Density and mean nearest-neighbour distance of crystals of three elements

For 15 crystals of three elements we calculated the density and mean nearest-neighbour distance with PBEsol, using the unnamed code. The results are collected in the table below. The column for mean atomic mass requires no calculation, since it is fixed by the formula of each crystal.

| crystal | structure | density (g/cm³) | mean atomic mass (u) | mean nearest-neighbour distance (Å) |
|---|---|---|---|---|
| Ba3LaPb2 | Immm | 6.476 | 161 | 3.4812 |
| Ta3WMo2 | P4/mmm | 15.518 | 153 | 2.7685 |
| HgZnTe2 | P-4m2 | 6.973 | 130 | 2.6846 |
| NiAg5Sn2 | Pm | 10.105 | 104 | 2.8036 |
| Co2RhW | P4/mmm | 13.814 | 101 | 2.5703 |
| NiPtGe2 | P2_1/c | 11.319 | 100 | 2.3864 |
| Al3InSb4 | Pmm2 | 4.660 | 85 | 2.6815 |
| Ba2Ag2O3 | C2/m | 5.791 | 77 | 2.1391 |
| Cd4S3O | Pm-3m | 6.447 | 70 | 2.6251 |
| Fe4SiGe3 | R3 | 8.253 | 59 | 2.3222 |
| ZrVP | Pnma | 6.435 | 58 | 2.4933 |
| VFeNi6 | Cmmm | 8.898 | 57 | 2.4623 |
| Fe5Co2Ni3 | P2/m | 8.836 | 57 | 2.4721 |
| Ga5InP6 | Cm | 4.295 | 54 | 2.3649 |
| NaTiO2 | R3m | 4.077 | 26 | 2.1210 |

- Broadly speaking, the mean nearest-neighbour distance follows the mean atomic mass: where one is higher, the other is usually larger.
- This tendency is not without exceptions. Ba2Ag2O3 has a higher mean atomic mass than Fe5Co2Ni3 (77 u against 57 u), yet its mean nearest-neighbour distance is smaller (2.1391 Å against 2.4721 Å).
- NiPtGe2 and Cd4S3O likewise run against the trend, since NiPtGe2 has the higher mean atomic mass (100 u against 70 u) but a smaller mean nearest-neighbour distance (2.3864 Å against 2.6251 Å).
- At 3.4812 Å, the mean nearest-neighbour distance of Ba3LaPb2 is the largest in the set. The smallest value, 2.1210 Å, belongs to NaTiO2.